**A table of volume per atom and longitudinal speed of sound for crystals that contain gold**

In this example we computed the volume per atom and longitudinal speed of sound of 10 crystals that contain gold. Every calculation used MACE-MPA-0 and was run in MACE.

```
crystal        structure  volume per atom (Å³)  longitudinal speed of sound (km/s)
In3Au               Immm                  25.3                               2.335
InCuAu2             Pmmm                  17.5                               3.067
Ni3Au2Sb2             Cm                  17.2                               3.538
Al5Ga3Au4          P-43m                  18.9                               3.992
Be4CdAu3              R3                  13.3                               4.190
ScFeAu2O4          P-3m1                  13.6                               4.665
Cs5AuSb2            R-3m                  46.3                               2.132
ScAlAu      half-Heusler                  21.2                               3.709
Sc2GaAuGe2          Pmm2                  18.7                               4.136
Mn3Zn2Au            Cmmm                  14.7                               4.269
```

Of all the crystals, Cs5AuSb2 had the largest volume per atom (46.3 Å³), while Be4CdAu3 had the smallest (13.3 Å³). Next we compared the volume per atom with the longitudinal speed of sound. Crystals with a larger volume per atom mostly had a lower longitudinal speed of sound, though not in every case. The trend breaks for Al5Ga3Au4 and InCuAu2. Although the volume per atom of Al5Ga3Au4 is larger (18.9 Å³, compared with 17.5 Å³ for InCuAu2), the longitudinal speed of sound of Al5Ga3Au4 is higher (3.992 km/s, compared with 3.067 km/s).